We ran PBE+D3(BJ) calculations in Quantum ESPRESSO for 17 crystals that contain fluorine and report their minimum direct gaps in the following table. All structures were first relaxed with PBEsol and then used as they were. The mean atomic mass is listed for reference and follows from the formula, not from any calculation.

| crystal | minimum direct gap (eV) | mean atomic mass (u) |
|---|---|---|
| CaF2 (fluorite) | 7.67 | 26.02 |
| NaLi2F3 (Immm) | 7.66 | 15.64 |
| MgF2 (rutile) | 7.11 | 20.77 |
| CsSrF3 (cubic perovskite) | 6.50 | 55.50 |
| Li3Cl2F (I4/mmm) | 6.38 | 18.45 |
| Na3Cl2F (I4/mmm) | 5.01 | 26.48 |
| Ca2Mg2OF6 (Pmmn) | 4.77 | 23.52 |
| InF3 (ReO3 type) | 4.49 | 42.95 |
| InF3 (R-3c) | 4.36 | 42.95 |
| InF3 (P321) | 4.11 | 42.95 |
| Mg2Zn2OF6 (Pmmn) | 3.86 | 28.12 |
| Ba2Na2H3F3 (P-4m2) | 3.57 | 38.07 |
| CsHgF3 (cubic perovskite) | 2.77 | 78.10 |
| LaH2F (P6/mmm) | 2.51 | 39.98 |
| Ag3Cl2F (I4/mmm) | 2.10 | 68.92 |
| Mg2Hg2OF6 (Pmmn) | 2.02 | 52.71 |
| CsSnF3 (cubic perovskite) | 1.50 | 61.72 |

The largest minimum direct gap belongs to CaF2, at 7.67 eV. The smallest belongs to CsSnF3, at 1.50 eV. In most cases, the crystal with the higher mean atomic mass has the smaller minimum direct gap. Against the tendency, the minimum direct gap of CsSrF3 is larger than that of Mg2Zn2OF6 (6.50 eV against 3.86 eV), even though CsSrF3 has the higher mean atomic mass (55.50 u against 28.12 u). The mean atomic mass barely separates CaF2 and Na3Cl2F, at 26.02 u and 26.48 u. The minimum direct gap does: 7.67 eV against 5.01 eV.